Crystals of two elements: elastic constant C12 and Poisson's ratio

The elastic constant C12 and Poisson's ratio of 16 crystals of two elements were calculated with PET-OMat-S, using UPET 0.3.1, and are collected in the table.

```
crystal   structure  C12 (GPa)  Poisson's ratio
Cd7Ag         Fm-3m      40.08           0.4701
AuSi      NiAs type      92.49           0.4592
HfPd      CsCl type     143.45           0.4396
TiAl2      fluorite      68.37           0.4048
Fe4C          Pm-3m     143.63           0.3909
Ni2Sn      P6_3/mmc     166.24           0.3795
SnS2           Pa-3      62.12           0.3607
Li3Cu    Cu3Au type      19.15           0.3455
Al3W2        I4/mmm     143.45           0.3257
Ni2Pd         P-3m1     139.23           0.3192
Mg2Pt        P6_222      56.03           0.3191
LaPd3    Cu3Au type      79.84           0.3154
WP           I4_1md     177.92           0.2953
MnCd2        P4/mmm       7.03           0.2831
Co3Pd    Cu3Au type     132.46           0.2769
WP          WC type     122.00           0.2411
```

At 177.92 GPa, the elastic constant C12 of WP (I4_1md) is the highest in the table. That of MnCd2, 7.03 GPa, is the lowest. In this table the Poisson's ratio and the elastic constant C12 show no clear relation. Ni2Pd (0.3192) and Mg2Pt (0.3191) are close in Poisson's ratio. Their elastic constants C12, 139.23 GPa and 56.03 GPa, are not. Averaged over the 3 crystals that contain tungsten, the elastic constant C12 is 147.79 GPa, against 88.47 GPa for the rest.